Table of volume per atom and effective hole mass: crystals that contain sulfur

The table lists 17 crystals that contain sulfur with their volume per atom and effective hole mass, all calculated with PBE+D3(BJ) in VASP.

| crystal | volume per atom (Å³) | hole mass (mₑ) |
|---|---|---|
| SiSeS (Pban) | 25.6 | 1.23 |
| W3MoSe5S3 (P3m1) | 18.9 | 1.09 |
| Sb8SeS11 (Pm) | 23.7 | 1.01 |
| Mo4SeS7 (P3m1) | 17.6 | 0.94 |
| BiSBr (Pnma) | 26.8 | 0.91 |
| AlPTe2S2 (C2) | 28.5 | 0.83 |
| MoSeS (Imm2) | 18.5 | 0.82 |
| BaBiS2F (P4/nmm) | 24.4 | 0.81 |
| TaReMo2S8 (Imm2) | 17.5 | 0.71 |
| HfPtSe3S (Cm) | 21.7 | 0.56 |
| BiSbSe2S (R3m) | 26.3 | 0.44 |
| GaS (R-3m) | 21.5 | 0.39 |
| Ga8Se5S3 (P3m1) | 23.2 | 0.28 |
| Ga4Se3S (R3m) | 23.6 | 0.26 |
| As2Se2S (C2/m) | 22.1 | 0.20 |
| Ga3In5Se5S3 (Pm) | 26.4 | 0.20 |
| In4SeS3 (R3m) | 27.0 | 0.20 |

There is no clear connection here between the volume per atom and the effective hole mass. Taking only the 4 crystals that contain gallium, the mean effective hole mass comes to 0.28 mₑ, against 0.75 mₑ for the remaining ones. For BiSBr the volume per atom is 26.8 Å³ and the effective hole mass 0.91 mₑ. For In4SeS3 the volume per atom is about the same, 27.0 Å³, but the effective hole mass is 0.20 mₑ.